Below are surface energy, density of states near the Fermi level, work function and mean nearest-neighbour distance for 8 films with (100) faces that contain nitrogen. All numbers come from PBEsol calculations run in Quantum ESPRESSO.

| crystal | crystal structure | film | surface energy (J/m²) | DOS within 0.2 eV of the Fermi level (states/eV per atom) | work function (eV) | mean nearest-neighbour distance (Å) |
|---|---|---|---|---|---|---|
| MgGaN(100) | P4/nmm | 6.3 Å | 1.41 | 0.2 | 3.699 | 1.914 |
| La3Ni2B2N3(100) | I4/mmm | 7.4 Å | 1.60 | 0.5 | 2.691 | 1.951 |
| Nb2RuWN3(100) | Imm2 | 8.4 Å | 1.61 | 0.5 | 3.729 | 2.065 |
| WMo3N2(100) | Imm2 | 6.3 Å | 2.38 | 0.7 | 4.064 | 2.061 |
| Nb4V2C3N3(100) | C2/m | 13.7 Å | 2.60 | 0.5 | 3.960 | 2.059 |
| ZrHfN2(100) | Pmmn | 7.9 Å | 2.82 | 0.5 | 3.869 | 2.153 |
| NbCrN(100) | P4/nmm | 6.0 Å | 3.35 | 0.8 | 3.998 | 1.988 |
| Ti2CN(100) | Pmmn | 9.0 Å | 3.55 | 0.4 | 3.713 | 2.034 |

- Of all entries, WMo3N2(100) has the largest work function (4.064 eV) and La3Ni2B2N3(100) the smallest (2.691 eV).
- A higher density of states near the Fermi level tends to come with a larger work function in this set.
- Not every pair fits. La3Ni2B2N3(100) has 0.5 states/eV per atom for the density of states near the Fermi level and Ti2CN(100) has 0.4 states/eV per atom, but the work function of La3Ni2B2N3(100) (2.691 eV) is smaller than that of Ti2CN(100) (3.713 eV).